# Crystals of space group P4/mmm, calculated volume per atom, shear modulus and formation energy

Below are volume per atom, shear modulus and formation energy of 9 crystals of space group P4/mmm. We calculated them with UPET 0.3.1 at the PET-OMAD-S level.

| crystal | volume per atom (Å³) | shear modulus (GPa) | formation energy (eV/atom) |
|---|---|---|---|
| CaMg2SbN | 18.3 | 58.10 | −0.844 |
| Na2HgSI | 29.6 | 10.37 | −0.824 |
| ZrTiC2 | 11.4 | 145.06 | −0.834 |
| NaLiAl2Se4 | 18.9 | 34.12 | −0.715 |
| TaAl3 | 16.3 | 35.38 | −0.106 |
| Ge5As3 | 19.1 | 30.02 | 0.104 |
| Ta2Al5Pt | 15.8 | 70.56 | −0.312 |
| RhRe | 13.9 | 183.03 | −0.076 |
| Ge2SeS | 20.3 | 34.93 | −0.246 |

The shear modulus and the volume per atom tend to move in opposite directions. Compare CaMg2SbN (shear modulus 58.10 GPa, volume per atom 18.3 Å³) with TaAl3 (shear modulus 35.38 GPa, volume per atom 16.3 Å³). Here the crystal with the higher shear modulus has the larger volume per atom.

Whether each of these crystals can be made is an open question here. These calculations do not answer it. Some have never been made.